**Calculated Fermi velocity and density of states near the Fermi level for crystals of space group P-3m1**

The table lists the Fermi velocity and density of states near the Fermi level of 7 crystals of space group P-3m1, calculated with LAK in VASP 6.6.1. The crystal structures had been relaxed with PBEsol before these calculations. The column for mean atomic mass followed from the composition alone and did not depend on the calculations.

```
crystal  mean Fermi velocity (×10⁵ m/s)  mean atomic mass (u)  DOS within 0.2 eV of the Fermi level (states/eV per atom)
ZrWN2                              4.00                  75.8                                                       0.26
TaMoN2                             6.27                  76.2                                                       0.39
ZrMoN2                             3.73                  53.8                                                       0.29
WMoN2                              7.64                  77.0                                                       0.42
CoNiS2                             3.29                  45.4                                                       0.66
ZrTaN2                             5.25                  75.0                                                       0.38
NiPbS2                             4.11                  82.5                                                       0.60
```

The data showed a general tendency for the mean atomic mass to be higher where the Fermi velocity was higher. The comparison of TaMoN2 with NiPbS2 ran counter to this: a Fermi velocity of 6.27 ×10⁵ m/s against 4.11 ×10⁵ m/s came with a mean atomic mass of 76.2 u against 82.5 u, so the mean atomic mass of TaMoN2 was lower. Of the crystals listed, WMoN2 had the highest Fermi velocity (7.64 ×10⁵ m/s) and CoNiS2 the lowest (3.29 ×10⁵ m/s).